This step of the workflow collects the effective hole mass, formation energy and minimum direct gap of 7 crystals of three elements, each calculated with LDA using GPAW 26.7.0.

| crystal | structure | hole mass (mₑ) | formation energy (eV/atom) | minimum direct gap (eV) |
|---|---|---|---|---|
| Zn5CdTe6 | C222 | 0.234 | -0.2669 | 0.483 |
| SiPbC2 | P-4m2 | 0.286 | 0.7292 | 1.302 |
| GeSiC2 | P-4m2 | 0.425 | 0.0716 | 1.817 |
| CaAl2C2 | P-3m1 | 0.486 | -0.2875 | 1.866 |
| CaZn3S4 | P3m1 | 0.613 | -1.1054 | 1.917 |
| Zn2BeS3 | P3m1 | 0.422 | -0.9719 | 2.832 |
| Na3HI2 | P4/mmm | 1.265 | -1.0043 | 3.658 |

Across most of the table, the crystals with a larger effective hole mass are also the ones with a larger minimum direct gap. This does not hold for CaAl2C2 and Zn2BeS3. Although CaAl2C2 has the larger effective hole mass of the two (0.486 mₑ against 0.422 mₑ), its minimum direct gap is smaller, at 1.866 eV against 2.832 eV. The largest minimum direct gap in the table belongs to Na3HI2 (3.658 eV), and the smallest to Zn5CdTe6 (0.483 eV).